Crystals that contain vanadium: volume per atom and formation energy

The values of volume per atom and formation energy in this table are calculated, not measured. They come from PET-OMat-S runs in UPET for 9 crystals that contain vanadium.

```
crystal     structure  volume per atom (Å³)  formation energy (eV/atom)
Ta2NbVGe2        P3m1                17.599                       0.086
VMoN2            R-3m                 9.482                      -0.601
V2ReW         Heusler                14.313                      -0.243
Nb2VC        P6_3/mmc                14.545                      -0.160
Ti2V2SiGe3       Fmm2                15.099                      -0.317
V2In           I4/mmm                16.252                       0.052
Ta3V2CrC6         P-6                10.888                      -0.026
Ta2VC3           Immm                10.610                      -0.555
Ti3V5C4          P3m1                11.610                      -0.445
```

The volume per atom is largest for Ta2NbVGe2, with 17.599 Å³. It is smallest for VMoN2, with 9.482 Å³. Where the volume per atom is larger, the formation energy is mostly higher too. Compare Ti2V2SiGe3 with Ta3V2CrC6. The volume per atom of Ti2V2SiGe3 is larger, at 15.099 Å³ versus 10.888 Å³. Its formation energy, at -0.317 eV/atom versus -0.026 eV/atom, is lower all the same. Averaged over the 4 crystals that contain carbon, the volume per atom is 11.913 Å³. Averaged over all others, it is 14.549 Å³.